Ionisation energy, band gap and electron affinity of films with (001) faces

The calculations cover 12 films with (001) faces. They were run with LAK in VASP 6.6.1. The table collects the resulting ionisation energy, band gap and electron affinity. Structure relaxation was done separately, with r2SCAN.

| crystal | crystal structure | film | ionisation energy (eV) | band gap (eV) | electron affinity (eV) |
|---|---|---|---|---|---|
| ZrGeO4(001) | I4_1/a | 10.5 Å | 7.89 | 4.67 | 3.21 |
| YAsO4(001) | I4_1/a | 11.1 Å | 7.76 | 4.70 | 3.06 |
| Ge2SnO6(001) | C2/c | 7.9 Å | 7.50 | 1.70 | 5.80 |
| Hf2N2O(001) | C2/c | 7.2 Å | 7.44 | 3.73 | 3.71 |
| BaCl2(001) | Pnma | 9.4 Å | 7.29 | 6.00 | 1.29 |
| MgGeO3(001) | Pnma | 5.0 Å | 6.52 | 2.90 | 3.62 |
| SrCaTe2(001) | – | 13 Å, Ca at the surface | 5.16 | 2.39 | 2.78 |
| SrTe(001) | – | 13 Å, Sr at the surface | 4.79 | 2.38 | 2.41 |
| SrSnTe2(001) | – | 13 Å, Sn at the surface | 4.71 | 0.90 | 3.82 |
| BaO2(001) | I4/mmm | 13.5 Å | 4.70 | 2.93 | 1.77 |
| PbS(001) | rock salt | 8.9 Å | 4.65 | 1.50 | 3.16 |
| Si(001) | Ia-3 | 13.3 Å, H-capped | 4.47 | 0.56 | 3.92 |

Of all crystals in the table, BaCl2(001) has the largest band gap, at 6.00 eV. The smallest band gap belongs to Si(001), at 0.56 eV. The band gap and the ionisation energy tend to go together. A larger band gap mostly comes with a higher ionisation energy.

Compare BaO2(001) with Ge2SnO6(001). The band gap of BaO2(001) is larger, 2.93 eV against 1.70 eV. But the ionisation energy of BaO2(001) is lower, 4.70 eV against 7.50 eV. MgGeO3(001) and BaO2(001) are a useful pair. They share nearly the same band gap (2.90 eV and 2.93 eV). Yet their ionisation energy is clearly different (6.52 eV and 4.70 eV).